## Computed density and volume per atom for a set of crystals of space group R3m

For 9 crystals of space group R3m, the density and volume per atom were calculated with PBE using the unnamed plane-wave code. The results are given in the table below. Unlike the other columns, the mean atomic mass was derived from the chemical formula rather than from the calculations.

```
crystal  mean atomic mass (u)  density (g/cm³)  volume per atom (Å³)
PtGe                   133.86             13.3                  16.7
Sb3S2                   85.88              4.3                  32.8
Ba2F                    97.89              3.3                  49.5
MgBe3                   12.84              1.4                  15.5
InRuS3                  62.41              4.9                  20.9
MoTe2                  117.05              6.8                  28.8
Be2H3                    4.21              1.0                   7.2
BaTe                   132.47              4.9                  44.5
Ge2Se                   74.74              5.8                  21.4
```

The density was highest for PtGe (13.3 g/cm³) and lowest for Be2H3 (1.0 g/cm³). A tendency was seen for the density to be higher in crystals with a higher mean atomic mass. The trend was broken by Ba2F and InRuS3: although the mean atomic mass was higher for Ba2F (97.89 u) than for InRuS3 (62.41 u), the density of Ba2F was lower, at 3.3 g/cm³ against 4.9 g/cm³. Despite having heavier atoms, Ba2F is less dense than InRuS3. Its atoms occupy 49.5 Å³ each, compared with 20.9 Å³ for InRuS3, and this accounts for the difference. For PtGe and BaTe, the mean atomic mass was almost equal, 133.86 u versus 132.47 u, while the density was 13.3 g/cm³ for PtGe and 4.9 g/cm³ for BaTe.